Table of point defects in crystals that contain nitrogen with maximum atomic spin moment and outward shift of the neighbours

The table lists maximum atomic spin moment and outward shift of the neighbours for 9 point defects in crystals that contain nitrogen. We compute all values with PBEsol in Quantum ESPRESSO.

| crystal | crystal structure | defect | max. spin moment of an atom (μB) | mean outward shift of neighbours (Å) |
|---|---|---|---|---|
| Mg3H3N | Pm-3m | N vacancy, cell of 55 atoms | 0.01 | 0.02 |
| Mg3NF3 | Pm-3m | F vacancy, cell of 27 atoms | 0.04 | 0.01 |
| Si3N4 | P31c | N vacancy (site 2 of 4), cell of 27 atoms | 0.05 | -0.08 |
| Li3N | P6/mmm | Li vacancy (2-fold site), cell of 31 atoms | 0.30 | 0.05 |
| AlGa2N3 | Imm2 | Al vacancy, cell of 29 atoms | 0.44 | 0.21 |
| Si5GeN8 | I-4 | Si vacancy (site 1 of 2), cell of 27 atoms | 0.45 | 0.11 |
| GaInN2 | P-4m2 | In vacancy, cell of 31 atoms | 0.46 | 0.12 |
| Ge2SiN4 | Pm | Ge vacancy (site 4 of 4), cell of 27 atoms | 0.71 | 0.00 |
| Ge3N4 | P6_3/m | Ge vacancy, cell of 27 atoms | 0.73 | 0.02 |

In this table the maximum atomic spin moment and the outward shift of the neighbours show no clear relation. Among these crystals, the Al vacancy in AlGa2N3 shows the largest outward shift of the neighbours (0.21 Å), while the N vacancy in Si3N4 shows the smallest (-0.08 Å).